Numerical experiment: effective electron mass, formation energy, minimum optical phonon frequency and mean nearest-neighbour distance of crystals that contain phosphorus

Recorded below are the effective electron mass, formation energy, minimum optical phonon frequency and mean nearest-neighbour distance of 7 crystals that contain phosphorus. Every value was calculated with r2SCAN using the unnamed code.

```
crystal	electron mass (mₑ)	formation energy (eV/atom)	min. optical phonon at Γ (cm⁻¹)	mean nearest-neighbour distance (Å)
Li3PSe2S2 (Fmm2)	0.618	-0.97	39.1	2.2632
GaPSe2S2 (C2)	0.798	-0.45	61.3	2.1520
Ba2SbPO6 (Fm-3m)	0.392	-2.26	-169.0	2.0325
Sr2ZnAsP (Cmc2_1)	0.184	-1.14	69.9	2.7259
Na3PO4 (I-42m)	0.508	-2.33	130.1	1.8272
AlGaSbP (P3m1)	0.206	-0.38	71.7	2.4462
GaIn5SbP5 (Pmm2)	0.058	-0.33	35.9	2.5477
```

No crystal in the table exceeds Na3PO4 in minimum optical phonon frequency (130.1 cm⁻¹), and none falls below Ba2SbPO6 (-169.0 cm⁻¹). No clear relation between the formation energy and the minimum optical phonon frequency appears in this table. The 3 crystals that contain antimony have a mean minimum optical phonon frequency of -20.5 cm⁻¹, the remainder one of 75.1 cm⁻¹. Any negative phonon frequency in the table is to be read as an imaginary frequency. It indicates that the structure is unstable in this form. Whether all of these crystals can actually be made is not established by calculations of this kind, and some exist only as theoretical structures.